## Point defects in crystals that contain platinum and their calculated outward shift of the neighbours, gap between filled and empty levels and defect formation energy

The following table summarises the outward shift of the neighbours, gap between filled and empty levels and defect formation energy obtained so far for 7 point defects in crystals that contain platinum. Every value comes from a calculation with PBE+D3(BJ), run in VASP 6.6.1.

| crystal | crystal structure | defect | mean outward shift of neighbours (Å) | gap between filled and empty levels (eV) | defect formation energy (eV) |
|---|---|---|---|---|---|
| PtSn3S8 | C2/m | Pt-on-Sn antisite (site 1 of 2), cell of 24 atoms | -0.17 | 1.0 | 0.05 |
| HfPtSe2S2 | Pm | S-on-Pt antisite, cell of 24 atoms | 0.01 | 0.5 | 1.89 |
| PtSnS4 | P2/m | S-on-Pt antisite, −2.25% biaxial strain in the (001) plane, cell of 24 atoms | 0.19 | 0.8 | 2.10 |
| PtSnSe2S2 | P3m1 | Pt vacancy, cell of 23 atoms | -0.10 | 0.1 | 3.32 |
| PtSn2S6 | P-3m1 | Pt vacancy, cell of 35 atoms | -0.15 | 0.3 | 3.77 |
| HfPtSnSe6 | P3m1 | Hf vacancy, cell of 35 atoms | 0.00 | 0.0 | 6.26 |
| HfPtS4 | P2/m | Hf vacancy, +1.6% biaxial strain in the (100) plane, cell of 23 atoms | -0.26 | 0.0 | 7.22 |

Of all the entries, the Hf vacancy in HfPtS4 shows the highest defect formation energy, namely 7.22 eV, and the Pt-on-Sn antisite in PtSn3S8 the lowest, namely 0.05 eV. Looking across the table, the gap between filled and empty levels and the defect formation energy mostly move in opposite directions, so that a larger gap between filled and empty levels usually comes with a lower defect formation energy. This tendency does not hold everywhere. The S-on-Pt antisite in PtSnS4 has a larger gap between filled and empty levels than the S-on-Pt antisite in HfPtSe2S2 (0.8 eV against 0.5 eV), yet its defect formation energy of 2.10 eV is higher than the 1.89 eV of the S-on-Pt antisite in HfPtSe2S2. The 3 crystals that contain hafnium have a mean defect formation energy of 5.12 eV, against 2.31 eV for the remaining ones.

Each defect is treated as neutral, and its energy is calculated for atoms exchanged with the pure elements.